The following values of distance to the site's neighbours, substitution energy and change in volume per atom were obtained by calculation for 10 silicon-doped crystals that contain antimony. All calculations used PET-OMat-S as implemented in UPET.

```
crystal,crystal structure,defect,mean distance to neighbours (Å),substitution energy (eV),change in volume (%)
Mg6GaSb,Pmm2,"Si-doped, cell of 32 atoms",3.085,0.481,-1.614
MgAgSb,P4/nmm,"Si-doped, cell of 24 atoms",2.820,0.959,-2.138
InSb,zinc blende,"Si-doped, cell of 32 atoms",2.670,0.959,-1.018
AlSb,wurtzite,"Si-doped, cell of 36 atoms",2.654,1.115,-0.367
GaAlSb2,R3m,"Si-doped, cell of 28 atoms",2.652,1.004,-0.107
Al3SbAs2,Imm2,"Si-doped, cell of 30 atoms",2.452,0.886,-1.515
AlGa2SbAs2,P3m1,"Si-doped, cell of 24 atoms",2.440,1.285,-0.419
Al3Ga3SbAs5,P3m1,"Si-doped, cell of 36 atoms",2.423,1.113,-0.325
GaBSb2,R3m,"Si-doped, cell of 28 atoms",2.237,0.044,-2.950
Cu3SbS4,I-42m,"Si-doped, cell of 32 atoms",2.180,-1.616,-2.848
```

A larger change in volume per atom mostly goes together with a higher substitution energy in this table. One departure from this concerns Si-doped GaAlSb2 and Si-doped AlGa2SbAs2. Although the change in volume per atom of Si-doped GaAlSb2 is larger, at -0.107 % against -0.419 %, its substitution energy is lower, at 1.004 eV against 1.285 eV. Averaged over the 5 crystals that contain aluminium, the substitution energy is 1.081 eV, against 0.165 eV for the remaining crystals. Of all entries, Si-doped AlGa2SbAs2 has the highest substitution energy (1.285 eV) and Si-doped Cu3SbS4 the lowest (-1.616 eV). Defect energies are for neutral defects, with atoms exchanged against the pure elements.